### A survey of crystals of three elements: computed minimum optical phonon frequency and bulk modulus

The table below collects the minimum optical phonon frequency and bulk modulus of 12 crystals of three elements, all of which were calculated at the PET-OMat-S level with UPET 0.3.1.

```
crystal    structure  min. optical phonon at Γ (cm⁻¹)  bulk modulus (GPa)
LiAgSe          P2_1                               20                34.5
MgSc2N      P6_3/mmc                               38                74.0
AlIn4P5         Imm2                               57                62.8
NiPtRu2         Cmmm                               66               253.3
Cu5AgSn6         R-3                               47                65.3
BaLu2Zr        P-6m2                               18                33.8
ZrAlC2        P4/mmm                              184               181.7
TiCo2Si2      I4/mmm                              156               174.1
PtWSi           Pnma                               58               230.0
TiMoC         I4_1md                              147               197.8
Si4GeC5          R3m                              131               199.3
Ga2Pd3Sb2       C2/m                               54                90.5
```

The highest bulk modulus in the set belongs to NiPtRu2 (253.3 GPa), and the lowest to BaLu2Zr (33.8 GPa). Taken together, the entries show the minimum optical phonon frequency growing with the bulk modulus in most cases, so that a higher bulk modulus mostly goes with a higher minimum optical phonon frequency.

One pair that goes against it is NiPtRu2 and ZrAlC2. Although NiPtRu2 has the higher bulk modulus, 253.3 GPa compared with 181.7 GPa, its minimum optical phonon frequency of 66 cm⁻¹ is lower than the 184 cm⁻¹ of ZrAlC2. A mean bulk modulus of 201.1 GPa is found for the 3 crystals that contain silicon, whereas the others reach an average of 110.4 GPa.